### Electron affinity, minimum direct gap and ionisation energy of films with (010) faces

The table below covers 10 films with (010) faces and gives the electron affinity, minimum direct gap and ionisation energy of each. PBEsol+D3(BJ) calculations in SIESTA supply every value. A prior relaxation with PBEsol provides the crystal structures for these calculations.

```
crystal          crystal structure    film  electron affinity (eV)  minimum direct gap (eV)  ionisation energy (eV)
Al2B2SbAs3(010)                 Cm   9.3 Å                   4.368                     0.68                     4.8
Mg3ZnO4(010)                  C2/m   4.5 Å                   3.292                     0.70                     4.0
Na3AlGeSe(010)                Ima2  20.6 Å                   1.641                     0.72                     2.1
Ga4InSb4P(010)                  Cm   8.6 Å                   3.825                     0.75                     4.6
In2Ag3BiO6(010)               C2/m   5.1 Å                   3.635                     1.16                     4.8
Cd2SeS(010)                 Pmc2_1  14.6 Å                   4.455                     1.22                     5.7
GaIn3N4(010)                    Cm   3.4 Å                   3.928                     1.65                     5.4
SiGeO4(010)                   Cmmm   9.2 Å                   5.572                     1.98                     7.5
ZnCd3Se4(010)                   Cm   4.2 Å                   3.345                     2.57                     5.9
Si2N2O(010)                 Cmc2_1   5.5 Å                   3.715                     2.80                     6.4
```

A higher ionisation energy generally goes with a larger minimum direct gap in this table. The tendency does not hold for Al2B2SbAs3(010) and Na3AlGeSe(010). Although Al2B2SbAs3(010) has a higher ionisation energy (4.8 eV, against 2.1 eV for Na3AlGeSe(010)), its minimum direct gap of 0.68 eV is smaller than the 0.72 eV of Na3AlGeSe(010). SiGeO4(010) has the highest ionisation energy in the table, at 7.5 eV, and Na3AlGeSe(010) has the lowest, at 2.1 eV.